Using SIESTA and WC, we calculated the degree of spin polarisation near the Fermi level and maximum atomic spin moment of 12 crystals that contain oxygen, and the table that follows lists them for each crystal. All calculations start from structures that were relaxed with PBEsol in a previous step.

```
crystal,structure,degree of spin polarisation (%),max. spin moment of an atom (μB)
La2ScTiO6,Pm,90,0.578
CaRuO3,I4/mcm,28,0.248
Fe2RuBiO6,R3,87,3.609
ZrRuPb2O6,I4mm,69,1.228
Ca2TiFeO6,P4/mmm,56,2.660
Sr2TiFeO6,P4/mmm,48,2.713
LaFeO3,cubic perovskite,57,2.570
La2NiSiO6,P4/mmm,50,0.511
RuPbO3,I4/mcm,34,0.829
MnZnO2,P-6m2,80,4.490
NbVO4,P-4m2,84,1.694
BaCoO3,P6_3/mmc,94,0.777
```

The degree of spin polarisation near the Fermi level ranges from 28 % for CaRuO3 up to 94 % for BaCoO3. For this set of crystals, the maximum atomic spin moment neither rises nor falls in any recognisable way with the degree of spin polarisation near the Fermi level.